Computed maximum atomic spin moments for a set of crystals of space group I4/mmm

For 14 crystals of space group I4/mmm, the maximum atomic spin moments listed here were calculated with SCAN, using VASP. The crystal structures had been relaxed with PBE before these calculations. Unlike the other columns, the mean atomic mass comes from the formula, not from the calculations.

```
crystal	max. spin moment of an atom (μB)	mean atomic mass (u)
LaMnPb2	4.155	152
Fe2O3	4.142	32
SrMnPb2	4.122	139
BaCrSb2	3.914	108
MnNi2Pd	3.897	70
MnFe4	3.012	56
Sr2MnO4	2.648	42
Fe	2.180	56
Sr2CrO4	1.967	42
TmNi2Si2	1.769	68
TmCo2Si2	1.759	69
AlCo2Cu2	1.498	54
Ni2PdPt	0.995	105
Ni2CuIr	0.787	93
```

Here the maximum atomic spin moment and the mean atomic mass appear to vary independently of each other. For LaMnPb2 and Fe2O3, the maximum atomic spin moment is close (4.155 μB and 4.142 μB), whereas the mean atomic mass is not (152 u and 32 u).